# Lattice parameter a, elastic constant C11 and Young's modulus for a set of crystals of space group P-43m that contain selenium

This table gives calculated values of lattice parameter a, elastic constant C11 and Young's modulus for 6 crystals of space group P-43m that contain selenium. The calculations were done with PBEsol in SIESTA.

| crystal | a (Å) | C11 (GPa) | Young's modulus (GPa) |
|---|---|---|---|
| Cu3AsSe4 | 5.5640 | 90 | 49 |
| Cu3PSe4 | 5.4806 | 90 | 53 |
| Zn4TeSe3 | 5.7926 | 76 | 61 |
| ZnCd3Se4 | 5.9523 | 69 | 39 |
| NbAu3Se4 | 6.0503 | 66 | 40 |
| Mg4TeSe3 | 6.1032 | 55 | 39 |

Broadly speaking, where the elastic constant C11 is higher, the lattice parameter a is smaller.